I have now computed mean nearest-neighbour distance and bulk modulus for 8 crystals of space group Imm2 with PBE, running the unnamed code, and the results are collected in the following table.

```
crystal,mean nearest-neighbour distance (Å),bulk modulus (GPa)
GaIn4As5,2.6034,50.28
TaNb2CN2,2.1761,291.20
ZnHg2S3,2.4385,55.82
AlIn6BP6N2,2.1788,79.10
TaNbP2,2.5382,196.09
AlGa2As3,2.4821,63.12
TiTaN2,2.1713,290.90
Hf3Pb3N8,2.1809,149.94
```

The bulk modulus ranges from 50.28 GPa for GaIn4As5 to 291.20 GPa for TaNb2CN2. Broadly, a crystal with a higher bulk modulus has a smaller mean nearest-neighbour distance in these results.

The trend fails for TaNbP2 and ZnHg2S3. TaNbP2 leads in bulk modulus, 196.09 GPa to 55.82 GPa, and yet its mean nearest-neighbour distance of 2.5382 Å is larger than the 2.4385 Å of ZnHg2S3. The 3 crystals that contain tantalum have a mean bulk modulus of 259.40 GPa, while the others average 79.65 GPa.